Calculated lattice parameter a, longitudinal speed of sound and elastic constant C44 for crystals with the cubic perovskite structure

Using UPET and PET-OMAD-S, the lattice parameter a, longitudinal speed of sound and elastic constant C44 were calculated for 12 crystals with the cubic perovskite structure. The results are tabulated below.

```
crystal	a (Å)	longitudinal speed of sound (km/s)	C44 (GPa)
RbCdCl3	5.1735	3.90	11
KCdCl3	5.1564	4.09	10
CsCaH3	4.5389	4.13	22
PbZrO3	4.1396	5.67	57
ZrSnO3	4.1254	6.53	52
RbZnF3	4.1077	5.08	38
BaTaO3	4.0747	5.96	73
SnPbO3	4.0738	5.36	72
SrSnO3	4.0588	6.60	80
KZnF3	4.0539	5.58	32
CaSnO3	4.0195	7.15	68
SrTaO3	4.0176	5.95	43
```

In general, the longitudinal speed of sound rises with the elastic constant C44, though not in every case. The trend does not hold for SnPbO3 and ZrSnO3. Although the elastic constant C44 of SnPbO3 is higher (72 GPa compared with 52 GPa), its longitudinal speed of sound of 5.36 km/s is lower than the 6.53 km/s of ZrSnO3.

Of all entries, CaSnO3 shows the highest longitudinal speed of sound (7.15 km/s). At the other end stands RbCdCl3, with 3.90 km/s. Averaged over the 7 crystals that contain oxygen, the longitudinal speed of sound is 6.17 km/s. The remaining crystals average 4.56 km/s.